Below are 12 films with (010) faces with their ionisation energy and band gap. All values were calculated in SIESTA at the PW91 level. The crystal structures used here come from relaxations done with PBEsol.

| crystal | crystal structure | film | ionisation energy (eV) | band gap (eV) |
|---|---|---|---|---|
| Sc2TiSiO7(010) | Cm | 4.3 Å | 5.08 | 3.18 |
| Si2N2O(010) | Cmc2_1 | 8.3 Å | 6.57 | 3.04 |
| TiSiN2O(010) | Cc | 8.7 Å | 4.98 | 1.72 |
| Pb3Se2C3O7(010) | – | 8 Å, Se at the surface | 4.96 | 1.70 |
| V2O5(010) | Pmmn | 5.8 Å | 6.43 | 1.59 |
| RbHfAgTe3(010) | P2_1/m | 4.2 Å | 5.06 | 1.43 |
| Ga2In2As3P(010) | Cm | 8.2 Å | 5.01 | 1.22 |
| MgZnO2(010) | C2/m | 6.0 Å | 4.60 | 1.14 |
| LiAsSe2(010) | Cc | 5.4 Å | 5.27 | 1.00 |
| Ta2O5(010) | Cmmm | 19.5 Å | 5.37 | 0.84 |
| GaInN2(010) | Pmc2_1 | 11.7 Å | 5.00 | 0.62 |
| Al2GaIn2As5(010) | Cm | 6.2 Å | 5.09 | 0.41 |

Sorting by band gap does not put the ionisation energy in any recognisable order.